We calculated the Fermi velocity and lattice parameter a of 6 crystals with the antifluorite structure with r2SCAN+D4, using VASP, and the results are given below.

```
crystal  mean Fermi velocity (×10⁵ m/s)  a (Å)
In2Au                             11.97   6.55
Ga2Au                             11.65   6.07
Al2Au                             11.26   5.99
Zn2Si                             10.21   5.82
Al2Cu                             11.89   5.71
Cu2O                               1.09   5.08
```

In2Au had the largest lattice parameter a, 6.55 Å, and Cu2O the smallest, 5.08 Å. Crystals with a higher Fermi velocity mostly had a larger lattice parameter a as well. This did not hold for Al2Cu and Al2Au. Al2Cu had a higher Fermi velocity (11.89 ×10⁵ m/s, against 11.26 ×10⁵ m/s for Al2Au), and yet its lattice parameter a was smaller: 5.71 Å against 5.99 Å.